### Ionisation energy, band gap and mean nearest-neighbour distance computed for films that contain mercury

The following table reports the ionisation energy, band gap and mean nearest-neighbour distance of 8 films that contain mercury. All values were computed at the PBEsol level with GPAW 26.7.0.

```
crystal            crystal structure                    film  ionisation energy (eV)  band gap (eV)  mean nearest-neighbour distance (Å)
Hg2TeS(11-20)                   P3m1                   6.6 Å                    5.44            1.2                                 2.57
Zn2HgTe2Se(11-20)               P3m1                   6.4 Å                    5.26            1.4                                 2.55
CdHgSeS(11-20)                     –  8 Å, Se at the surface                    5.74            1.3                                 2.53
ZnHg2Te2Se(100)                 Imm2                   6.6 Å                    5.04            0.8                                 2.61
Zn2HgTe3(11-20)                 P3m1                   6.6 Å                    5.14            1.4                                 2.62
Zn5HgTe6(010)                     Cm                   6.5 Å                    5.15            1.4                                 2.60
CsHgSe(001)                        –  7 Å, Cs at the surface                    2.43            1.0                                 2.96
Cd2HgSe2S(100)                  Imm2                   6.4 Å                    5.56            1.2                                 2.55
```

The highest ionisation energy in the table is that of CdHgSeS(11-20), at 5.74 eV, whereas CsHgSe(001), at 2.43 eV, has the lowest. The data indicate an inverse tendency: where the mean nearest-neighbour distance is larger, the ionisation energy is mostly lower. Not all crystals follow this pattern. The mean nearest-neighbour distance is larger for Hg2TeS(11-20) (2.57 Å) than for Zn2HgTe2Se(11-20) (2.55 Å), whereas the ionisation energy of Hg2TeS(11-20) (5.44 eV) is higher than that of Zn2HgTe2Se(11-20) (5.26 eV).